All entries are calculated values: the density of states near the Fermi level and maximum atomic spin moment of 12 point defects in crystals that contain cobalt, computed with AM05 using VASP. The calculations were performed on structures relaxed beforehand with PBEsol.

```
crystal,crystal structure,defect,DOS within 0.4 eV of the Fermi level (states/eV per atom),max. spin moment of an atom (μB)
CoNiPt2,Cmmm,25% Fe,1.25,2.98
Fe5Co3,Im-3m,"Ni-doped, cell of 32 atoms",0.75,2.64
Co2Pd,Immm,25% Ni,1.07,1.83
Co3Si,P6_3/mmc,"Fe-doped, cell of 24 atoms",1.34,1.80
Co3Ni4Cu3,P3m1,25% Pd,0.95,1.75
Co,fcc,"Zr-doped, cell of 27 atoms",1.16,1.63
LiCo2,P6_3/mmc,"Li-on-Co antisite (site 1 of 2), cell of 36 atoms",0.99,1.58
TaNbCo4,F-43m,"Co-on-Nb antisite, cell of 24 atoms",1.46,1.09
TaAlCo2,Heusler,"Pb-doped, cell of 32 atoms",0.69,0.88
Ti2Al3Co,Pmm2,16.7% Ga,0.81,0.78
Co2AuSn,Pmmm,"25% In, +1% biaxial strain in the (100) plane",1.16,0.34
Co3Mo,P6_3/mmc,25% W,0.91,0.28
```

No crystal in the table exceeds the density of states near the Fermi level of the Co-on-Nb antisite in TaNbCo4 (1.46 states/eV per atom), and none falls below that of Pb-doped TaAlCo2 (0.69 states/eV per atom). Within this set, the density of states near the Fermi level gives no useful indication of the maximum atomic spin moment.